We start from a table of 11 point defects in crystals that contain magnesium. The columns give the outward shift of the neighbours and defect formation energy, which were obtained from MACE-MPA-0+D3(BJ) calculations run in MACE 0.3.16.

```
crystal     crystal structure                                                defect  mean outward shift of neighbours (Å)  defect formation energy (eV)
MgSn3O4                  I4mm                           O vacancy, cell of 31 atoms                                 0.113                         4.122
MgZn4O5                  R-3m                          Mg vacancy, cell of 39 atoms                                 0.124                         5.974
MgZn3O4                  P3m1             O vacancy (site 1 of 4), cell of 31 atoms                                -0.185                         5.013
MgZnSe2                  P3m1     Zn-on-Mg antisite (site 2 of 3), cell of 36 atoms                                -0.075                         1.137
Mg3In2SiO8                 Cm             O vacancy (site 6 of 8), cell of 27 atoms                                 0.346                         5.442
MgSb2O6              P4_2/mnm             O vacancy (site 1 of 2), cell of 35 atoms                                 0.077                         4.102
Mg2SiGeO6                  R3                   Mg-on-Ge antisite, cell of 40 atoms                                 0.105                         1.471
MgS                    P6_3mc            Mg vacancy (site 2 of 4), cell of 47 atoms                                 0.068                         5.983
Mg2SnO4                spinel                          Mg vacancy, cell of 27 atoms                                 0.122                         8.998
MgZn2Te3                 P3m1  Te vacancy (next to 1 Mg and 3 Zn), cell of 23 atoms                                -0.095                         3.420
MgZnO2                    R3m   O vacancy (next to 3 Mg and 1 Zn), cell of 27 atoms                                -0.111                         6.038
```

If we sort by outward shift of the neighbours, the O vacancy in Mg3In2SiO8 comes out on top with 0.346 Å and the O vacancy in MgZn3O4 ends up last with -0.185 Å. If we sort the crystals by defect formation energy, the outward shift of the neighbours values come out in no recognisable order. Compare the Mg vacancy in MgZn4O5 and the O vacancy in MgZnO2. Their defect formation energy is nearly the same (5.974 eV and 6.038 eV), but their outward shift of the neighbours differs clearly: 0.124 Å against -0.111 Å. If we pick out the 5 crystals that contain zinc, their mean outward shift of the neighbours is -0.068 Å, compared with 0.138 Å for the remaining ones. These are neutral defects, and the energies count atoms as exchanged with the pure elements.